## Density, Poisson's ratio, transverse speed of sound and shear modulus across a set of crystals of space group P1

Each row of the table belongs to one of 10 crystals of space group P1 and gives density, Poisson's ratio, transverse speed of sound and shear modulus, calculated with PET-OMAD-S in UPET 0.3.1.

```
crystal         density (g/cm³)  Poisson's ratio  transverse speed of sound (km/s)  shear modulus (GPa)
HfSi2Ge2SnN8                6.2             0.28                               3.6                80.22
Si8Ge2SnC                   3.6             0.27                               3.7                48.93
Ga5InAs2P4                  4.7             0.27                               2.9                38.69
Al6Ga4In2As3P9              3.7             0.28                               3.2                38.09
Ga4In2Sb3AsP2               5.3             0.28                               2.3                28.90
Te2Se7                      5.8             0.20                               2.0                22.35
AlAgSiTeSe3                 5.0             0.27                               2.0                19.53
Cu2Au3Sn                   14.3             0.43                               1.1                18.19
Cu2HgPbSeS3                 6.6             0.38                               1.6                16.14
Mg2ZnCd2HgTe6               5.5             0.35                               1.5                13.11
```

The transverse speed of sound and the density tend to move in opposite directions: a crystal whose transverse speed of sound is higher usually has a lower density. HfSi2Ge2SnN8 runs against this: its transverse speed of sound is higher than that of AlAgSiTeSe3 (3.6 km/s against 2.0 km/s), yet its density, 6.2 g/cm³, is higher than the 5.0 g/cm³ of AlAgSiTeSe3. On average, the density is 8.0 g/cm³ for the 3 crystals that contain tin and 5.2 g/cm³ for the others.